Here you find 11 crystals of space group P-6m2 with their formation energy, elastic constant C13 and elastic constant C44, each calculated with PBEsol in VASP.

```
crystal     formation energy (eV/atom)  C13 (GPa)  C44 (GPa)
YZrHf2                           0.079      51.31       42.9
Zr2TiNbN4                       -1.727     152.65      116.0
KAgMo2C2                         0.523      70.11       38.8
Ba2AuPtAs2                      -0.966      30.62       27.1
LaYBe3As4                       -0.503      30.89       22.7
TaW2C3                          -0.243     175.01      235.1
Y4AsPSe3                        -1.409      33.69        5.8
Nb2AsP                          -0.920     150.68      191.3
La2Be3As4                       -0.543      32.45       24.9
NiPtRu2                          0.158     206.91       82.0
ZrHf5                            0.015      72.37       46.4
```

In general, a higher elastic constant C44 goes with a higher elastic constant C13 in this table. Ba2AuPtAs2 and Y4AsPSe3 go against the tendency. The elastic constant C44 of Ba2AuPtAs2 is higher (27.1 GPa, compared with 5.8 GPa), and still its elastic constant C13 is lower: 30.62 GPa compared with 33.69 GPa.

Another exception appears for Nb2AsP and NiPtRu2. The elastic constant C44 of Nb2AsP is higher than that of NiPtRu2, at 191.3 GPa versus 82.0 GPa, but Nb2AsP has a lower elastic constant C13: 150.68 GPa compared with 206.91 GPa. The 3 crystals that contain yttrium have a mean elastic constant C44 of 23.8 GPa. The others average 95.2 GPa. The elastic constant C44 is highest for TaW2C3, at 235.1 GPa, and lowest for Y4AsPSe3, at 5.8 GPa.